## Exercise: comparing effective electron mass, ionisation energy, effective hole mass and minimum direct gap across single layers

For this exercise, 9 single layers were calculated with r2SCAN in VASP, and the table gives their effective electron mass, ionisation energy, effective hole mass and minimum direct gap. The crystal structures used here had been relaxed beforehand with PBE+D3(BJ).

| crystal | electron mass (mₑ) | ionisation energy (eV) | hole mass (mₑ) | minimum direct gap (eV) |
|---|---|---|---|---|
| Sb2Te3 | 0.11 | 4.99 | 0.2 | 1.0 |
| MgIn2Se4 | 0.19 | 5.60 | 1.2 | 1.3 |
| ZrSe2 | 0.37 | 5.86 | 0.2 | 1.4 |
| SnSe2 | 0.33 | 6.28 | 0.4 | 1.4 |
| MoSe2 | 0.56 | 5.50 | 0.6 | 1.7 |
| HfSn2S6 | 0.62 | 6.93 | 0.4 | 1.9 |
| MoS2 | 0.46 | 6.10 | 0.6 | 1.9 |
| WS2 | 0.32 | 5.88 | 0.4 | 2.0 |
| HfIN | 0.66 | 5.25 | 0.4 | 2.6 |

Of the crystals in the table, HfIN has the largest minimum direct gap, 2.6 eV, and Sb2Te3 the smallest, 1.0 eV. On the whole, a larger minimum direct gap goes with a larger effective electron mass in this table. Not every pair follows this. Although WS2 has a larger minimum direct gap than MoSe2 (2.0 eV against 1.7 eV), its effective electron mass is smaller (0.32 mₑ against 0.56 mₑ). Of the crystals in the table, 4 contain selenium. Their mean minimum direct gap is 1.4 eV, compared with 1.9 eV for all the others.